Calculated values of minimum direct gaps for crystals that contain sulfur

For 6 crystals that contain sulfur, the minimum direct gaps were calculated with optB88-vdW using Quantum ESPRESSO 7.5, and the results are given in the table. The geometries used here had been obtained beforehand by relaxation with PBEsol. No calculation is required for the mean atomic mass, which is determined by the formula.

```
crystal     structure  minimum direct gap (eV)  mean atomic mass (u)
ZnS       zinc blende                     2.10                 48.72
Mg3TeSeS         Imm2                     2.13                 51.92
Zn3TeSeS         Imm2                     1.05                 72.46
CdSn4S5            I4                     0.28                 74.75
InTlS2       P6_3/mmc                     1.24                 95.83
Cd3TeSeS         Imm2                     0.42                 95.98
```

Across the table, a larger minimum direct gap mostly coincides with a lower mean atomic mass. An exception to this tendency is provided by Mg3TeSeS and ZnS: Mg3TeSeS has the larger minimum direct gap of the two (2.13 eV against 2.10 eV), yet its mean atomic mass (51.92 u) is higher than that of ZnS (48.72 u). The minimum direct gap is largest for Mg3TeSeS (2.13 eV) and smallest for CdSn4S5 (0.28 eV).